# Minimum optical phonon frequency and density of crystals that contain silver

What follows are calculated minimum optical phonon frequency and density for 15 crystals that contain silver. I did the calculations in CP2K 2026.2 at the PBE+D3(BJ) level.

\begin{tabular}{lrr}
\hline
crystal & min. optical phonon at Γ (cm⁻¹) & density (g/cm³) \\
\hline
Ag2Se (I4/mmm) & 84.5 & 7.717 \\
Ba2AgSb (Heusler) & 61.5 & 5.992 \\
InAgS2 (R-3m) & 71.9 & 6.061 \\
Ag2HN (R3m) & -391.4 & 7.285 \\
AgSbS2 (R-3m) & 78.6 & 5.847 \\
In3Ag2 (P-3m1) & 50.0 & 8.104 \\
RbAgI2 (P-3m1) & 47.1 & 5.042 \\
InAg3 (Cu3Au type) & 100.6 & 10.103 \\
Cs2InAgCl6 (Fm-3m) & 39.8 & 3.985 \\
RbAgCl2 (P-3m1) & 50.7 & 4.007 \\
LaAgO2 (R-3m) & 79.5 & 5.910 \\
CaAgAs (P-62m) & 80.5 & 5.915 \\
Ag2Bi3 (P-3m1) & 46.3 & 10.321 \\
LiAgS (half-Heusler) & 165.1 & 4.773 \\
AgBiS2 (R-3m) & 73.4 & 7.256 \\
\hline
\end{tabular}

Ag2Bi3 comes out on top in density at 10.321 g/cm³, while Cs2InAgCl6 sits at the bottom with 3.985 g/cm³. I can't find any clear relation between density and minimum optical phonon frequency in this table. Take Ag2HN and AgBiS2: the density hardly differs (7.285 g/cm³ against 7.256 g/cm³), while the minimum optical phonon frequency goes from -391.4 cm⁻¹ to 73.4 cm⁻¹.

A quick word on the phonon frequencies in the table: where a value is negative, it stands for an imaginary frequency, and that tells us the structure isn't stable as it stands.